Crystals of space group P3m1: densities of states near the Fermi level

Using GPAW with LDA, we computed the densities of states near the Fermi level of 19 crystals of space group P3m1. The table gives the values. The crystal structures had been relaxed with PBE before these calculations. The mean atomic mass was not a result of the calculations. It follows from the formula.

| crystal | DOS within 0.2 eV of the Fermi level (states/eV per atom) | mean atomic mass (u) |
|---|---|---|
| CoRh | 1.35 | 81 |
| NiRu | 1.35 | 80 |
| AuGe2SbTe5 | 0.67 | 122 |
| CoCu | 0.63 | 61 |
| HfMoN2 | 0.49 | 76 |
| InAgTeO | 0.44 | 92 |
| InAgSO | 0.42 | 68 |
| TaNb2CN2 | 0.41 | 68 |
| LiGaTeO | 0.41 | 55 |
| CoNiRuSi6 | 0.39 | 43 |
| GePb | 0.38 | 140 |
| NbSiC2 | 0.26 | 36 |
| Si2GeC | 0.24 | 35 |
| TaSiC2 | 0.23 | 58 |
| AlGa3Sb3N | 0.21 | 77 |
| SiGe2Pb | 0.16 | 95 |
| Ge5Pb | 0.14 | 95 |
| GaInBi2 | 0.11 | 151 |
| Ga2SbP | 0.06 | 73 |

We found no clear connection between the density of states near the Fermi level and the mean atomic mass of these crystals. Taking only the 3 crystals that contain cobalt gave a mean density of states near the Fermi level of 0.79 states/eV per atom. The other crystals averaged 0.37 states/eV per atom.